The following 9 crystals of three elements are listed with their band gaps, as calculated with r2SCAN+rVV10 in the program VASP 6.6.1. The geometries come from an earlier relaxation with r2SCAN. The mean atomic mass follows from the formula alone and does not come from the calculations.

```json
[
  {"crystal": "Pb2TeS", "structure": "Fmmm", "band gap (eV)": 0.0, "mean atomic mass (u)": 143.51},
  {"crystal": "CuAu3Sb4", "structure": "P2/m", "band gap (eV)": 0.0, "mean atomic mass (u)": 142.69},
  {"crystal": "Nb2Pd3Te8", "structure": "Pbam", "band gap (eV)": 0.2, "mean atomic mass (u)": 117.37},
  {"crystal": "TiNb2Ru3", "structure": "P4/mmm", "band gap (eV)": 0.0, "mean atomic mass (u)": 89.48},
  {"crystal": "MgCd3O4", "structure": "Cmc2_1", "band gap (eV)": 0.8, "mean atomic mass (u)": 53.19},
  {"crystal": "LuAlO3", "structure": "P6_3/mmc", "band gap (eV)": 4.1, "mean atomic mass (u)": 49.99},
  {"crystal": "TiWO4", "structure": "I-4m2", "band gap (eV)": 0.0, "mean atomic mass (u)": 49.28},
  {"crystal": "Li2SeO4", "structure": "P2_1/c", "band gap (eV)": 5.0, "mean atomic mass (u)": 22.41},
  {"crystal": "AlB3N4", "structure": "P6_3mc", "band gap (eV)": 5.5, "mean atomic mass (u)": 14.43}
]
```

With 49.99 u and 49.28 u, LuAlO3 and TiWO4 are nearly matched in mean atomic mass. In band gap, however, they differ clearly: 4.1 eV for LuAlO3 and 0.0 eV for TiWO4. Crystals with a higher mean atomic mass tend to have a smaller band gap. One counterexample is Nb2Pd3Te8, whose mean atomic mass of 117.37 u is higher than that of TiWO4 (49.28 u), although its band gap, 0.2 eV, is larger than the 0.0 eV of TiWO4.